### Formation energy and lattice parameter a, crystals of space group P-31c that contain fluorine

This table gives 11 crystals of space group P-31c that contain fluorine with their formation energy and lattice parameter a, calculated in VASP 6.6.1 with PBE+U. Mean atomic mass is taken from the formula alone.

| crystal | formation energy (eV/atom) | a (Å) | mean atomic mass (u) |
|---|---|---|---|
| TlCdFeF6 | -2.42 | 5.98 | 54.1 |
| MnCoCuF6 | -2.36 | 5.25 | 32.4 |
| LiMgFeF6 | -3.18 | 5.03 | 22.3 |
| CaLiVF6 | -3.59 | 5.22 | 23.5 |
| BaCrAgF6 | -3.06 | 5.92 | 45.7 |
| MgNiAgF6 | -2.46 | 5.32 | 33.9 |
| SrMgMnF6 | -3.68 | 5.47 | 31.2 |
| FeAgHgF6 | -2.00 | 5.65 | 53.1 |
| CaCrAgF6 | -3.04 | 5.69 | 34.9 |
| SrLiCrF6 | -3.52 | 5.26 | 28.9 |
| SrCrAgF6 | -3.05 | 5.82 | 40.2 |

Mean atomic mass tends to be higher where formation energy is higher. MnCoCuF6 and BaCrAgF6 go against this: MnCoCuF6 has the higher formation energy (-2.36 eV/atom against -3.06 eV/atom) but the lower mean atomic mass (32.4 u against 45.7 u).